VASP was used with PBE+D3(BJ) to calculate elastic constant C33 and bulk modulus. The calculations cover 9 crystals of space group P6_3/mmc. The table below gives the results.

```
crystal,C33 (GPa),bulk modulus (GPa)
InS,37,29.97
InTe,35,22.94
NbS2,62,56.76
WS2,68,66.07
GaSe,38,31.09
GaTe,37,27.26
WO2,59,109.57
WSe2,67,57.68
TaSe2,61,51.33
```

In this table, a higher elastic constant C33 tends to go with a higher bulk modulus. The tendency has exceptions. The tendency does not hold for every pair. For NbS2, the elastic constant C33 is higher than for WO2 (62 GPa and 59 GPa), but the bulk modulus is lower (56.76 GPa and 109.57 GPa). Consider the 3 crystals that contain tungsten. Their bulk modulus averages 77.77 GPa. The remaining crystals average 36.56 GPa. The bulk modulus ranges from 22.94 GPa for InTe to 109.57 GPa for WO2. The series WO2 109.57 GPa, WS2 66.07 GPa, WSe2 57.68 GPa replaces one element by the next one down its group. Each step lowers the bulk modulus.